What follows are calculated distance to the site's neighbours and change in volume per atom for 12 point defects in crystals that contain silicon. I did the calculations in GPAW 26.7.0 at the PBE level.

```
crystal	crystal structure	defect	mean distance to neighbours (Å)	change in volume (%)
TiTa2WSi4	Pmm2	Mo-doped, cell of 32 atoms	2.7817	-0.41
SiGe2Sn	P3m1	11.1% Sb	2.6524	0.33
SiGe	P-3m1	4.17% Pb	2.5894	1.39
Co4Si3Ge	R3	Ni-doped, cell of 32 atoms	2.5785	0.22
Si14GePb	P-42m	Al-doped, cell of 32 atoms	2.4750	0.77
Ni2Si	Pnma	25% Al	2.4749	0.96
Si3Ge5	P3m1	5% Al	2.4604	0.18
Co2NiSi6	P-3m1	Ga-doped, cell of 36 atoms	2.4138	0.84
Si5Ge	Cmc2_1	P-doped, cell of 36 atoms	2.3799	-0.38
Si3Ge3N8	C2	6.25% O	1.9488	1.84
SiC	P6_3mc	N-doped, cell of 32 atoms	1.9342	-0.49
Si3N4	P31c	C-doped, cell of 28 atoms	1.8252	1.14
```

The spread in distance to the site's neighbours is set by Mo-doped TiTa2WSi4, at 2.7817 Å, and C-doped Si3N4, at 1.8252 Å. In this table, change in volume per atom does not follow distance to the site's neighbours in any consistent direction. The change in volume per atom of Ga-doped Co2NiSi6 is 0.84 % and that of P-doped Si5Ge is -0.38 %, even though their distances to the site's neighbours are nearly equal (2.4138 Å and 2.3799 Å).